Shear modulus and maximum zone-centre phonon frequency without LO shift for a set of crystals that contain cadmium

The table lists the shear modulus and maximum zone-centre phonon frequency without LO shift of 18 crystals that contain cadmium, calculated with PET-MAD-S 1.6 in UPET. No calculation is needed for the mean atomic mass, which follows from the composition given by the formula.

\begin{tabular}{lrrr}
\hline
crystal & shear modulus (GPa) & mean atomic mass (u) & max. phonon at Γ, no LO shift (cm⁻¹) \\
\hline
AlCdS2F (P4/mmm) & 52.5 & 45 & 626 \\
Cd3Br4F2 (I4/mmm) & 8.4 & 77 & 509 \\
MgBeCd2Te4 (P3m1) & 14.8 & 96 & 462 \\
Mg2ZnCdS4 (I-42m) & 22.3 & 44 & 352 \\
Sr2CdSe2F2 (P-4m2) & 28.7 & 69 & 312 \\
ZnCd3SeS3 (Pm) & 18.0 & 72 & 304 \\
Ba2CdSe2F2 (P-4m2) & 25.0 & 83 & 285 \\
MgCd4Te5 (R3m) & 9.8 & 111 & 271 \\
Mg10TlCd (C2) & 18.4 & 47 & 262 \\
Cd5Hg5Se8S2 (Cm) & 13.6 & 113 & 260 \\
Cd4TeSe2S (Pm) & 13.6 & 96 & 250 \\
SrCdSbF (P4/nmm) & 24.0 & 85 & 243 \\
ZnCdSe2 (Pmc2\_1) & 21.0 & 84 & 213 \\
Zn2Cd3TeSe4 (Cm) & 19.3 & 91 & 206 \\
Zn2Cd3HgTe6 (P3m1) & 13.5 & 120 & 191 \\
Hf4CdPd (C2/m) & 45.8 & 155 & 167 \\
CdSnTeS (P4/mmm) & 26.9 & 98 & 163 \\
Cd5PbTe6 (C2/m) & 21.8 & 128 & 123 \\
\hline
\end{tabular}

AlCdS2F and Cd3Br4F2 mark the two ends of the shear modulus range, at 52.5 GPa and 8.4 GPa respectively. A comparison of the shear modulus and mean atomic mass columns reveals no consistent trend.